### Net spin moment per atom and band gap of crystals of space group Cm from calculation

Here we gather the calculated net spin moment per atom and band gap of 9 crystals of space group Cm. Every value was obtained with LDA using CP2K. It should be kept in mind that the geometries come from a prior relaxation with PBEsol.

```
crystal     net moment per atom (μB)  band gap (eV)
Mn2CuAsSe4                     0.000            0.3
MnCd2Te3                       0.000            1.1
MnCdS2                         0.000            1.2
Cs4Cr2S5                       0.545            0.4
MgMnGe2N4                      0.607            0.0
FeCo2NiB2                      0.696            0.0
Fe2CoNiB2                      0.935            0.0
MnCdTeSe                       1.250            0.3
FeCo                           2.206            0.0
```

A general trend links the two properties, in that a larger net spin moment per atom usually comes with a smaller band gap. MnCdTeSe and MgMnGe2N4 run against this tendency. MnCdTeSe has the larger net spin moment per atom (1.250 μB against 0.607 μB), while its band gap of 0.3 eV is larger than the 0.0 eV of MgMnGe2N4. Averaged over the 3 crystals that contain iron, the net spin moment per atom comes to 1.279 μB. The remaining crystals give a mean of 0.400 μB.